## Minimum direct gaps of crystals that contain tellurium

Using GPAW, the minimum direct gaps of the 9 crystals that contain tellurium collected in this table were computed with SCAN. Structural relaxation had been carried out separately with r2SCAN+D3(BJ), prior to the calculations reported here. Mean atomic masses were obtained from the formulas and are not outputs of the calculations.

```
crystal            minimum direct gap (eV)  mean atomic mass (u)
InTe (P-6m2)                         0.549                   121
GaIn3Te4 (Pm)                        0.436                   116
WMoTe2Se2 (P-6m2)                    0.685                   115
Ga3InTe4 (P3m1)                      0.648                   104
Ga2In6Te3Se5 (Pm)                    0.465                   100
WMoTe2S2 (Cm)                        1.233                   100
GaTe (C2/m)                          1.219                    99
GaTeCl (Pnnm)                        2.566                    78
Ga2TeS (R3m)                         0.942                    75
```

In most cases, a higher mean atomic mass goes together with a smaller minimum direct gap. This does not hold for WMoTe2Se2 compared with Ga2In6Te3Se5. With a higher mean atomic mass, 115 u versus 100 u, WMoTe2Se2 nonetheless has a larger minimum direct gap, 0.685 eV versus 0.465 eV. With 2.566 eV, GaTeCl shows the largest minimum direct gap in the table, while the smallest minimum direct gap, 0.436 eV, belongs to GaIn3Te4. The 4 crystals that contain indium have a mean minimum direct gap of 0.524 eV, compared with 1.329 eV for the rest.